**Mean nearest-neighbour distance, Young's modulus and elastic constant C13 across crystals of space group P4/mmm**

Take 8 crystals of space group P4/mmm. Their mean nearest-neighbour distance, Young's modulus and elastic constant C13, as listed below, were obtained from PET-OMAD-S calculations in UPET.

```
crystal     mean nearest-neighbour distance (Å)  Young's modulus (GPa)  C13 (GPa)
MgZnSe2                                   2.681                   99.2      40.34
ZnAgPt2                                   2.669                  139.6     160.83
NaLiSc2Se4                                2.666                   93.9      22.71
Zn2SeS                                    2.572                  110.1      55.85
BeHgS2                                    2.547                   99.6      66.09
TaNbP2                                    2.511                  153.0      95.24
BaHf2W2S6                                 2.511                  124.0      51.83
LuBi2BrO4                                 2.386                  116.2      31.06
```

- ZnAgPt2 has the highest elastic constant C13 here, 160.83 GPa. NaLiSc2Se4 has the lowest, 22.71 GPa.
- Put the elastic constant C13 next to the Young's modulus. Where the elastic constant C13 is higher, the Young's modulus is mostly higher as well.
- BeHgS2 and BaHf2W2S6 break the pattern. The elastic constant C13 of BeHgS2 is higher: 66.09 GPa against 51.83 GPa. But its Young's modulus is lower: 99.6 GPa against 124.0 GPa.